We calculated the lattice parameter a, density of states near the Fermi level and formation energy of 6 crystals of space group P4mm that contain copper with WC, using SIESTA 5.4.2. The values are collected below.

| crystal | a (Å) | DOS within 0.2 eV of the Fermi level (states/eV per atom) | formation energy (eV/atom) |
|---|---|---|---|
| Al3FeNi3Cu | 2.88 | 0.513 | -0.4152 |
| AlNiCuRu | 2.92 | 0.990 | -0.1815 |
| TaCuRhRu | 3.15 | 0.436 | -0.2843 |
| Cu3S2 | 3.66 | 0.595 | -0.1770 |
| Cu3Se2 | 3.78 | 0.496 | -0.0360 |
| Cu3Te2 | 3.99 | 0.397 | 0.0593 |

Crystals with a larger lattice parameter a mostly have a higher formation energy as well. TaCuRhRu goes against this tendency. Its lattice parameter a is larger than that of AlNiCuRu (3.15 Å against 2.92 Å), yet its formation energy is lower (-0.2843 eV/atom against -0.1815 eV/atom).

The lattice parameter a is largest for Cu3Te2 and smallest for Al3FeNi3Cu, with values of 3.99 Å and 2.88 Å. In the series Cu3S2 3.66 Å, Cu3Se2 3.78 Å, Cu3Te2 3.99 Å, each step down the group gives a higher lattice parameter a.